Table of formation energy and lattice parameter a for crystals of space group P3m1 that contain carbon

Here are 8 crystals of space group P3m1 that contain carbon. For each I give the formation energy and lattice parameter a as I calculated them at the optB88-vdW level with SIESTA.

| crystal | formation energy (eV/atom) | a (Å) |
|---|---|---|
| SnPbCO | 0.01 | 3.72 |
| TiPbCO | -0.67 | 3.46 |
| HfSiC2 | -0.18 | 3.39 |
| GePbCO | -0.06 | 3.38 |
| HfTa4NbC6 | -0.81 | 3.19 |
| Ti2PbCN2 | -0.85 | 3.17 |
| HfNbW4C6 | -0.20 | 3.16 |
| HfTi4NbC6 | -0.99 | 3.14 |

As far as I can see, lattice parameter a and formation energy tend to rise together here. One case that goes against this is TiPbCO and GePbCO: TiPbCO has the larger lattice parameter a of the two (3.46 Å against 3.38 Å), yet its formation energy of -0.67 eV/atom is lower than the -0.06 eV/atom of GePbCO. A further case is HfTa4NbC6 compared with HfNbW4C6. With 3.19 Å against 3.16 Å, HfTa4NbC6 has a larger lattice parameter a, though its formation energy is lower, at -0.81 eV/atom for HfTa4NbC6 and -0.20 eV/atom for HfNbW4C6.